Listed below are 13 crystals that contain aluminium with their band gap, effective electron mass and effective hole mass, calculated in VASP 6.6.1 at the AM05 level. All calculations start from structures relaxed earlier with PBE. Unlike the other columns, the mean atomic mass comes directly from the formula.

```json
[
  {"crystal": "AlGa2As3", "structure": "Cm", "band gap (eV)": 0.5, "electron mass (mₑ)": 0.03, "hole mass (mₑ)": 0.09, "mean atomic mass (u)": 65.2},
  {"crystal": "Al2Ga2InAs5", "structure": "Cm", "band gap (eV)": 0.5, "electron mass (mₑ)": 0.04, "hole mass (mₑ)": 0.10, "mean atomic mass (u)": 68.3},
  {"crystal": "AlIn2N3", "structure": "P3m1", "band gap (eV)": 0.3, "electron mass (mₑ)": 0.07, "hole mass (mₑ)": 0.22, "mean atomic mass (u)": 49.8},
  {"crystal": "ScAl2In3N6", "structure": "P31m", "band gap (eV)": 1.3, "electron mass (mₑ)": 0.19, "hole mass (mₑ)": 0.56, "mean atomic mass (u)": 44.0},
  {"crystal": "Y3ScAl6In2N12", "structure": "P31m", "band gap (eV)": 1.8, "electron mass (mₑ)": 0.26, "hole mass (mₑ)": 1.24, "mean atomic mass (u)": 36.3},
  {"crystal": "Y3Sc2Al6InN12", "structure": "P31m", "band gap (eV)": 2.0, "electron mass (mₑ)": 0.28, "hole mass (mₑ)": 1.09, "mean atomic mass (u)": 33.4},
  {"crystal": "AlGa2B2P5", "structure": "R3m", "band gap (eV)": 0.7, "electron mass (mₑ)": 0.44, "hole mass (mₑ)": 0.30, "mean atomic mass (u)": 34.3},
  {"crystal": "YAl4N5", "structure": "Immm", "band gap (eV)": 1.5, "electron mass (mₑ)": 0.44, "hole mass (mₑ)": 0.44, "mean atomic mass (u)": 26.7},
  {"crystal": "Sc5AlN6", "structure": "P31m", "band gap (eV)": 0.7, "electron mass (mₑ)": 0.45, "hole mass (mₑ)": 0.37, "mean atomic mass (u)": 28.0},
  {"crystal": "LuYAl2O6", "structure": "P4/mmm", "band gap (eV)": 2.9, "electron mass (mₑ)": 0.46, "hole mass (mₑ)": 0.74, "mean atomic mass (u)": 41.4},
  {"crystal": "La2YAl3O9", "structure": "Cmmm", "band gap (eV)": 3.2, "electron mass (mₑ)": 0.53, "hole mass (mₑ)": 0.86, "mean atomic mass (u)": 39.4},
  {"crystal": "LuYAl2O6", "structure": "Imm2", "band gap (eV)": 4.5, "electron mass (mₑ)": 0.78, "hole mass (mₑ)": 0.99, "mean atomic mass (u)": 41.4},
  {"crystal": "YScAl2O6", "structure": "Imm2", "band gap (eV)": 3.8, "electron mass (mₑ)": 1.45, "hole mass (mₑ)": 1.16, "mean atomic mass (u)": 28.4}
]
```

Of all entries, YScAl2O6 has the largest effective electron mass (1.45 mₑ) and AlGa2As3 the smallest effective electron mass (0.03 mₑ). Across the table, the band gap mostly increases with the effective electron mass. Compared with Y3ScAl6In2N12, Sc5AlN6 has a larger effective electron mass (0.45 mₑ against 0.26 mₑ) but a band gap that is smaller (0.7 eV against 1.8 eV). This pair runs against the tendency.

These results do not establish that all listed crystals can be made, and some of them are known only on paper.